### Calculated mean nearest-neighbour distance and formation energy for crystals of space group P4/mmm

The mean nearest-neighbour distance and formation energy shown here were obtained from PET-MAD-S 1.6+D3(BJ) calculations in UPET for 13 crystals of space group P4/mmm. No calculation was needed for the mean atomic mass, as it was obtained from the formula of each crystal.

```
crystal     mean atomic mass (u)  mean nearest-neighbour distance (Å)  formation energy (eV/atom)
Rb5PH2                      57.5                                 2.93                      −0.197
CaAg2H2Cl2                  47.0                                 2.32                      −0.490
LiSbS2                      48.2                                 2.62                      −0.797
NaAgCl2                     50.4                                 2.77                      −1.422
Rb2CaH2Cl2                  40.6                                 2.68                      −1.500
Cs2CaH2Cl2                  54.1                                 2.75                      −1.508
ScAlN2                      25.0                                 2.14                      −1.751
K4SrSe2F2                   48.9                                 2.74                      −1.920
SrLi4Se2F2                  34.6                                 2.32                      −2.109
K2CdCl2F2                   42.8                                 2.52                      −2.378
Li2MgCdF6                   26.5                                 2.12                      −2.815
Al2GaF9                     24.6                                 1.81                      −3.536
K2AlF5                      25.0                                 2.04                      −3.570
```

Rb5PH2 came out with the highest formation energy, −0.197 eV/atom, and K2AlF5 with the lowest formation energy, −3.570 eV/atom. When the crystals were compared, those with a higher formation energy mostly also had a higher mean atomic mass. CaAg2H2Cl2 and Cs2CaH2Cl2 went against this. With −0.490 eV/atom, CaAg2H2Cl2 had a higher formation energy than Cs2CaH2Cl2, which had −1.508 eV/atom. Even so, the mean atomic mass of CaAg2H2Cl2, 47.0 u, was lower than that of Cs2CaH2Cl2, 54.1 u.